Overview of mean nearest-neighbour distance, net spin moment per atom and band gap in single layers that contain oxygen

Below are the mean nearest-neighbour distance, net spin moment per atom and band gap of 14 single layers that contain oxygen. All values were calculated with PBEsol using the unnamed plane-wave code.

```
crystal     mean nearest-neighbour distance (Å)  net moment per atom (μB)  band gap (eV)
RuPO3                                    1.6929                      0.18           0.00
CoNiO4                                   1.8538                      0.17           0.00
TiPO3                                    1.6783                      0.19           0.00
VClO                                     2.0783                      0.67           0.00
VBrO                                     2.1296                      0.67           0.00
NiCuO4                                   1.8519                      0.13           0.00
CrIO                                     2.1952                      1.00           0.18
CrBrO                                    2.1260                      1.00           0.48
Cr4Br3ClO4                               2.1142                      1.00           0.52
Cr2BrClO2                                2.1021                      1.00           0.56
Cr4BrCl3O4                               2.0904                      1.00           0.60
CrClO                                    2.0788                      1.00           0.64
NiPO3                                    1.6712                      0.40           0.87
CrOF                                     1.9462                      1.00           0.92
```

With 2.1952 Å, CrIO has the largest mean nearest-neighbour distance listed, while NiPO3 has the smallest at 1.6712 Å. The table shows a tendency for a larger net spin moment per atom to go along with a larger mean nearest-neighbour distance. Compared with VBrO, CrClO has the larger net spin moment per atom (1.00 μB against 0.67 μB), yet its mean nearest-neighbour distance, at 2.0788 Å against 2.1296 Å, is smaller.